Crystals with the zinc-blende structure and their minimum direct gaps

For 8 crystals with the zinc-blende structure, the minimum direct gaps were calculated with AM05 using Elk 10.4.9 and are given below. The crystal structures had previously been relaxed with r2SCAN. No calculation is involved in the mean atomic mass, which is given by the formula of each crystal.

```
crystal,minimum direct gap (eV),mean atomic mass (u)
CdTe,0.63,120
CdSe,0.53,96
AlSb,1.44,74
ZnSe,1.28,72
AlAs,1.96,51
SiGe,1.65,50
ZnS,2.14,49
GaN,1.81,42
```

In most cases, the minimum direct gap is smaller where the mean atomic mass is higher. One departure is seen for CdTe, whose mean atomic mass of 120 u is higher than the 96 u of CdSe, while its minimum direct gap of 0.63 eV is larger than the 0.53 eV of CdSe. The largest minimum direct gap in the table is found for ZnS (2.14 eV), the smallest for CdSe (0.53 eV).